For 8 crystals that contain tin I calculated the minimum direct gap and mean nearest-neighbour distance with PBE+D3, using Quantum ESPRESSO, and the following table sets out the results. The column with the mean atomic mass needs no calculation, since the formula already fixes it.

```json
[
  {"crystal": "SnO2", "structure": "rutile", "minimum direct gap (eV)": 0.71, "mean atomic mass (u)": 50, "mean nearest-neighbour distance (Å)": 2.0851},
  {"crystal": "ZnSnO2", "structure": "P4mm", "minimum direct gap (eV)": 1.83, "mean atomic mass (u)": 54, "mean nearest-neighbour distance (Å)": 2.0772},
  {"crystal": "SnS2", "structure": "CdI2 type", "minimum direct gap (eV)": 1.78, "mean atomic mass (u)": 61, "mean nearest-neighbour distance (Å)": 2.5896},
  {"crystal": "Cs2Sn2Br3Cl3", "structure": "P-4m2", "minimum direct gap (eV)": 0.70, "mean atomic mass (u)": 85, "mean nearest-neighbour distance (Å)": 3.0790},
  {"crystal": "SnSe2", "structure": "CdI2 type", "minimum direct gap (eV)": 0.92, "mean atomic mass (u)": 92, "mean nearest-neighbour distance (Å)": 2.7383},
  {"crystal": "SnO2", "structure": "CdI2 type", "minimum direct gap (eV)": 1.99, "mean atomic mass (u)": 50, "mean nearest-neighbour distance (Å)": 2.1164},
  {"crystal": "CdSnO2", "structure": "P4mm", "minimum direct gap (eV)": 1.11, "mean atomic mass (u)": 66, "mean nearest-neighbour distance (Å)": 2.2220},
  {"crystal": "MgSnO2", "structure": "P4mm", "minimum direct gap (eV)": 1.95, "mean atomic mass (u)": 44, "mean nearest-neighbour distance (Å)": 2.0611}
]
```

Of the crystals in the table, Cs2Sn2Br3Cl3 has the largest mean nearest-neighbour distance (3.0790 Å) and MgSnO2 the smallest (2.0611 Å). Broadly, I see mean nearest-neighbour distance and mean atomic mass rising and falling together here, in the sense that a larger mean nearest-neighbour distance tends to come with a higher mean atomic mass. I would point to SnO2 (CdI2 type) and ZnSnO2 as a case that goes against this. Although SnO2 (CdI2 type) has the larger mean nearest-neighbour distance (2.1164 Å, compared with 2.0772 Å), its mean atomic mass (50 u) is lower than that of ZnSnO2 (54 u). Going down the group in the series SnO2 (CdI2 type) 2.1164 Å, SnS2 2.5896 Å, SnSe2 2.7383 Å, the mean nearest-neighbour distance rises at every step.